The table lists 10 films with (100) faces. For each one it gives the surface energy and minimum direct gap. All values were calculated with PBEsol in VASP.

| crystal | crystal structure | film | surface energy (J/m²) | minimum direct gap (eV) |
|---|---|---|---|---|
| Sr4As2O(100) | I4/mmm | 4.8 Å | 0.603 | 0.8 |
| GaIn2As3(100) | Imm2 | 6.3 Å | 0.609 | 0.8 |
| AlGa2SbAs2(100) | I-4m2 | 8.2 Å | 0.655 | 0.8 |
| BaZnAsF(100) | P4/nmm | 6.3 Å | 0.681 | 0.9 |
| Zn5Se2S3(100) | C2 | 4.3 Å | 0.711 | 2.2 |
| Al2GaAs3(100) | I-4m2 | 10.1 Å | 0.779 | 1.2 |
| GeO2(100) | rutile | 6.6 Å | 1.064 | 2.4 |
| Si2GeC(100) | Pmn2_1 | 10.2 Å | 1.079 | 0.7 |
| PbO2(100) | Pbcn | 7.6 Å | 1.161 | 0.5 |
| Sc2AlN3(100) | Cmc2_1 | 10.6 Å | 1.569 | 0.9 |

In this set, the surface energy does not track the minimum direct gap. The two seem unrelated. GeO2(100) has the largest minimum direct gap in the table, at 2.4 eV. PbO2(100) has the smallest, at 0.5 eV.